# Crystals that contain cadmium, calculated formation energy and band gap

16 crystals that contain cadmium. Columns: formation energy and band gap. Values calculated with PBEsol, run in GPAW.

```
crystal         structure  formation energy (eV/atom)  band gap (eV)
Mg5Cd3S8             Cmm2                     -1.1291           2.22
Cs2CdPbBr3Cl3        R-3m                     -1.4775           1.93
Mg7CdTe2Se2S4          Pm                     -1.1029           1.56
MgCd2S3              P3m1                     -0.8999           1.49
MnCdCu2Cl6             R3                     -0.8235           1.49
AlCd2AgS4          Pmn2_1                     -0.7020           1.38
MnCdAg2Cl6             R3                     -0.8133           1.34
Cs2CdSnBr2Cl4      I4/mmm                     -1.4753           1.33
Zn3Cd3Te5Se          P3m1                     -0.3887           0.28
Zn2Cd2Hg2Se3S3         Pc                     -0.4924           0.21
CdAu                 Pmma                     -0.2068           0.00
CdAu2SiSe4            I-4                     -0.2006           0.00
Cd3Hg5S8             P3m1                     -0.3781           0.00
Li2CdGe           Heusler                     -0.2622           0.00
Cd3SnO              Pm-3m                     -0.1484           0.00
Mg10CdPb            P-62m                     -0.0417           0.00
```

- Mg10CdPb has the highest formation energy in the table, -0.0417 eV/atom. Cs2CdPbBr3Cl3 has the lowest, -1.4775 eV/atom.
- Where the formation energy is higher, the band gap is mostly smaller.
- Exception: MnCdCu2Cl6 has the higher formation energy (-0.8235 eV/atom vs -1.4753 eV/atom for Cs2CdSnBr2Cl4), but its band gap is larger (1.49 eV vs 1.33 eV).